The table lists the minimum direct gaps of 10 crystals that contain mercury, calculated with HSE06@PBE in GPAW 26.7.0. All calculations used structures relaxed beforehand with PBE. The listed mean atomic mass derives from composition alone, not from the calculations.

| crystal | structure | mean atomic mass (u) | minimum direct gap (eV) |
|---|---|---|---|
| K2Hg3Ge2Te8 | C2 | 123.07 | 1.240 |
| MgHg3Ge2Se8 | C2 | 100.22 | 1.235 |
| K2Hg3Ge2Se8 | C2 | 97.13 | 2.152 |
| ZnHgSeS | R3m | 94.25 | 1.049 |
| LuAlHgC2 | P-4m2 | 85.31 | 1.311 |
| Ba2ZnHgO4 | P2 | 75.58 | 3.001 |
| K2Hg3Ge2S8 | C2 | 72.11 | 2.981 |
| MgHgW2O8 | P2 | 60.05 | 4.150 |
| CdHgC2S6 | R-3 | 52.94 | 1.780 |
| ZrHgB2O6 | R-3 | 40.94 | 4.620 |

Across the table, a higher mean atomic mass generally occurs with a smaller minimum direct gap. Compared with CdHgC2S6, Ba2ZnHgO4 has a higher mean atomic mass (75.58 u versus 52.94 u) and yet a larger minimum direct gap (3.001 eV versus 1.780 eV). K2Hg3Ge2Te8 and ZnHgSeS likewise deviate from the trend. With 123.07 u, the mean atomic mass of K2Hg3Ge2Te8 is higher than the 94.25 u of ZnHgSeS, but the minimum direct gap of K2Hg3Ge2Te8 is larger: 1.240 eV against 1.049 eV. The 3 crystals that contain oxygen have a mean minimum direct gap of 3.924 eV, the others one of 1.678 eV.